**Table of band gaps for crystals with the rutile structure**

We calculated the band gaps of 7 crystals with the rutile structure. The method was PBEsol, and the program was FLEUR. Before these calculations, all structures had been relaxed with r2SCAN. The mean atomic mass needs no calculation. The formula fixes it.

| crystal | mean atomic mass (u) | band gap (eV) |
|---|---|---|
| FeF2 | 31.28 | 0.3 |
| Zr2N | 65.48 | 0.0 |
| CO2 | 14.67 | 0.5 |
| NbO2 | 41.63 | 0.0 |
| WO2 | 71.95 | 0.0 |
| SiO2 | 20.03 | 5.5 |
| CaCl2 | 36.99 | 5.2 |

Crystals with a higher mean atomic mass mostly have a smaller band gap. There are exceptions. CO2 and SiO2 are a counterexample. With 20.03 u against 14.67 u, SiO2 has the higher mean atomic mass. But its band gap is larger: 5.5 eV, against 0.5 eV for CO2.